## Computed formation energy, density and mean nearest-neighbour distance of crystals of three elements

Calculations with MACE-MPA-0 in MACE supplied the formation energy, density and mean nearest-neighbour distance shown here for 9 crystals of three elements. The mean atomic mass needs no calculation beyond the formula itself.

\begin{tabular}{lrrrrr}
\hline
crystal & structure & formation energy (eV/atom) & density (g/cm³) & mean atomic mass (u) & mean nearest-neighbour distance (Å) \\
\hline
RhSbSe & P2\_13 & -0.56 & 8.237 & 101 & 2.5915 \\
PdAsSe & P2\_13 & -0.37 & 7.465 & 87 & 2.4833 \\
Ga2AsP & Pmc2\_1 & -0.39 & 4.564 & 61 & 2.4110 \\
Co2IrSi6 & P-3m1 & -0.48 & 6.378 & 53 & 2.3189 \\
Ag3NO4 & P-43n & -0.14 & 6.437 & 50 & 1.7746 \\
SrZrO3 & Cmcm & -3.40 & 5.229 & 45 & 2.2196 \\
Mg4CdO5 & I4/m & -2.44 & 4.570 & 29 & 2.0917 \\
BPS4 & I-4 & -0.26 & 2.415 & 28 & 1.9594 \\
Si2GeN4 & Cc & -0.69 & 4.223 & 26 & 1.7643 \\
\hline
\end{tabular}

Crystals with a larger mean nearest-neighbour distance mostly have a higher mean atomic mass as well, though not without exceptions. Mg4CdO5 and Ag3NO4 run against this tendency: Mg4CdO5 has the larger mean nearest-neighbour distance of the two (2.0917 Å against 1.7746 Å), yet its mean atomic mass is lower (29 u against 50 u). Values of mean nearest-neighbour distance range from 1.7643 Å for Si2GeN4 up to 2.5915 Å for RhSbSe.